### Table of gap between filled and empty levels and defect formation energy for point defects in crystals that contain tellurium

Values of gap between filled and empty levels and defect formation energy for 12 point defects in crystals that contain tellurium follow. They were calculated with PBE+D3(BJ) in VASP 6.6.1.

| crystal | crystal structure | defect | gap between filled and empty levels (eV) | defect formation energy (eV) |
|---|---|---|---|---|
| Hf2TeSe3 | P2_1/m | O interstitial, cell of 25 atoms | 0.000 | -2.2 |
| WMoTeSe3 | P3m1 | Se-on-Te antisite, cell of 24 atoms | 0.692 | -0.8 |
| Ga4Te3Se | P3m1 | Li interstitial, +2.25% biaxial strain in the (0001) plane, cell of 33 atoms | 0.000 | -0.5 |
| Ga5InTe6 | Cm | In-on-Ga antisite (site 2 of 5), cell of 36 atoms | 0.678 | 0.2 |
| Bi2Te2Se | R3m | Te-on-Se antisite, cell of 35 atoms | 0.335 | 0.3 |
| Sb4Te5S | P1 | Sb-on-Te antisite (site 2 of 5), cell of 30 atoms | 0.000 | 0.7 |
| Sb2TeSeS | R3m | S interstitial, cell of 36 atoms | 0.239 | 1.1 |
| Bi3SbTe6 | R3m | Te vacancy (site 4 of 6), cell of 29 atoms | 0.368 | 1.6 |
| Sb4Te5Se | C2/m | Sb vacancy (next to 2 Se and 4 Te), cell of 29 atoms | 0.000 | 1.7 |
| GaInTeSe | R3m | Te-on-In antisite, +1% biaxial strain in the (0001) plane, cell of 28 atoms | 0.000 | 1.8 |
| ScSbTe2Se | R3m | Te interstitial, cell of 36 atoms | 0.445 | 2.3 |
| Ga4Te2SeS | P3m1 | Se vacancy (site 1 of 2), cell of 47 atoms | 0.129 | 3.1 |

Across the table, defect formation energy and gap between filled and empty levels vary without a clear relation. Only neutral defects are considered, and atoms are exchanged with the pure elements.